Calculated maximum zone-centre phonon frequencies without LO shift for crystals of three elements

The table lists the maximum zone-centre phonon frequencies without LO shift of 11 crystals of three elements, calculated with PET-MAD-S 1.6 in UPET 0.3.1. The mean atomic mass is not a calculated result. It follows directly from the chemical formula.

| crystal | max. phonon at Γ, no LO shift (cm⁻¹) | mean atomic mass (u) |
|---|---|---|
| Ti6AuIr (Pm-3) | 296 | 85 |
| CuAg2Br3 (P-3m1) | 148 | 86 |
| Li2CdGe (Heusler) | 335 | 50 |
| HfSn2N4 (Pm) | 828 | 67 |
| NaBrF2 (R-3m) | 497 | 35 |
| ZrSi5N8 (Pm) | 1129 | 25 |
| Ga2TeSe (P4/mmm) | 122 | 87 |
| CdCu6Cl8 (Fm-3m) | 252 | 52 |
| BaLiP (P-6m2) | 359 | 58 |
| TiWO4 (I-4m2) | 616 | 49 |
| TiMoSe4 (Imma) | 307 | 77 |

No crystal in the table exceeds the maximum zone-centre phonon frequency without LO shift of ZrSi5N8, which is 1129 cm⁻¹, and none falls below that of Ga2TeSe, which is 122 cm⁻¹. With some exceptions, the crystals with higher maximum zone-centre phonon frequencies without LO shift are those with lower mean atomic masses. The tendency does not hold for HfSn2N4 and Li2CdGe. The maximum zone-centre phonon frequency without LO shift of HfSn2N4, 828 cm⁻¹, is higher than that of Li2CdGe, 335 cm⁻¹, but its mean atomic mass, 67 u, is higher than the 50 u of Li2CdGe.